## Surface energy and mean nearest-neighbour distance in a set of films with (311) faces

The table covers 8 films with (311) faces. Its columns give the surface energy and mean nearest-neighbour distance, computed with PET-MAD-S 1.6 in UPET 0.3.1.

<table>
<tr><th>crystal</th><th>crystal structure</th><th>film</th><th>surface energy (J/m²)</th><th>mean nearest-neighbour distance (Å)</th></tr>
<tr><td>Ru(311)</td><td>fcc</td><td>6.9 Å</td><td>3.0</td><td>2.5497</td></tr>
<tr><td>Ir(311)</td><td>fcc</td><td>13.9 Å</td><td>2.9</td><td>2.6509</td></tr>
<tr><td>Ta(311)</td><td>bcc</td><td>3.5 Å</td><td>2.9</td><td>2.6233</td></tr>
<tr><td>Cu(311)</td><td>fcc</td><td>12.8 Å</td><td>1.9</td><td>2.4812</td></tr>
<tr><td>Al2Pd(311)</td><td>antifluorite</td><td>5.3 Å</td><td>1.7</td><td>2.4651</td></tr>
<tr><td>Ag(311)</td><td>fcc</td><td>12.2 Å</td><td>1.1</td><td>2.8502</td></tr>
<tr><td>SrF2(311)</td><td>fluorite</td><td>10.6 Å</td><td>1.0</td><td>2.3703</td></tr>
<tr><td>Mg(311)</td><td>fcc</td><td>5.4 Å</td><td>0.8</td><td>3.1118</td></tr>
</table>

Sorting by surface energy does not sort by mean nearest-neighbour distance. In this set they seem unrelated. The surface energy ranges from 0.8 J/m² for Mg(311) to 3.0 J/m² for Ru(311).